### Calculated ionisation energy, minimum direct gap and surface energy for films with (110) faces

The table below lists the calculated ionisation energy, minimum direct gap and surface energy of 10 films with (110) faces. All values were obtained with PBE in GPAW.

| crystal | crystal structure | film | ionisation energy (eV) | minimum direct gap (eV) | surface energy (J/m²) |
|---|---|---|---|---|---|
| K2SiF6(110) | Fm-3m | 11.7 Å | 8.26 | 6.7 | 0.2 |
| HfSiO4(110) | I4_1/amd | 11.7 Å | 7.87 | 4.5 | 1.2 |
| Mg2As2O7(110) | C2/m | 5.2 Å | 7.63 | 3.2 | 0.5 |
| Ta2O5(110) | Cmmm | 14.9 Å | 6.46 | 2.8 | 0.6 |
| CaV2O6(110) | C2/m | 13.8 Å | 7.27 | 2.5 | 0.4 |
| Cs2PbCl6(110) | Fm-3m | 7.7 Å | 7.28 | 1.7 | 0.1 |
| GaAlP2(110) | I-42d | 9.6 Å | 5.56 | 1.5 | 0.8 |
| GeSe2(110) | I-42d | 8.5 Å | 6.11 | 1.5 | 0.4 |
| CdSe(110) | zinc blende | 8.7 Å | 5.72 | 1.3 | 0.3 |
| Pb2TeS(110) | P4/mmm | 9.5 Å | 4.39 | 0.3 | 0.2 |

Crystals with a larger minimum direct gap tend, on the whole, to have a higher ionisation energy as well. The trend fails for Ta2O5(110) against Cs2PbCl6(110): Ta2O5(110) leads in minimum direct gap (2.8 eV against 1.7 eV), but its ionisation energy is lower (6.46 eV against 7.28 eV). The largest minimum direct gap in the table belongs to K2SiF6(110) (6.7 eV), the smallest to Pb2TeS(110) (0.3 eV).